### Computed longitudinal speed of sound, Poisson's ratio and Debye temperature for a set of crystals of space group Pm

For 14 crystals of space group Pm, the longitudinal speed of sound, Poisson's ratio and Debye temperature were calculated with PET-OMat-S using UPET, and the results are collected in the table below.

```
crystal       longitudinal speed of sound (km/s)  Poisson's ratio  elastic Debye temperature (K)
ZrNb2PdSi4                                 5.646            0.325                          379.4
TaCo3Ni3Mo                                 5.818            0.297                          455.8
TiNiIr2Si4                                 4.283            0.433                          206.3
HfMoN                                      5.679            0.280                          436.0
Ti2Co3PtSi2                                5.053            0.384                          312.6
Ni2Pt6Si3Ge                                3.966            0.414                          210.0
Al3GaInSb5                                 4.078            0.261                          243.3
Ta2NbMoP4                                  5.733            0.276                          420.0
Ir4SiGe3                                   4.566            0.323                          311.4
AlGa5Sb3As2P                               4.479            0.237                          291.8
CoPd3Pt4Si8                                5.007            0.335                          339.7
Al3Ga5C6                                   7.451            0.221                          637.2
Mo2SiGe3                                   6.019            0.242                          463.6
Nb2Mo2Se5S                                 3.969            0.247                          282.0
```

Al3Ga5C6 tops the table for longitudinal speed of sound with 7.451 km/s, while Ni2Pt6Si3Ge comes last with 3.966 km/s. Sorting the table by longitudinal speed of sound shows the Debye temperature generally increasing as well, with some exceptions. Compare TiNiIr2Si4 with Nb2Mo2Se5S: the former has the higher longitudinal speed of sound, at 4.283 km/s against 3.969 km/s, but its Debye temperature of 206.3 K is lower than the 282.0 K of Nb2Mo2Se5S.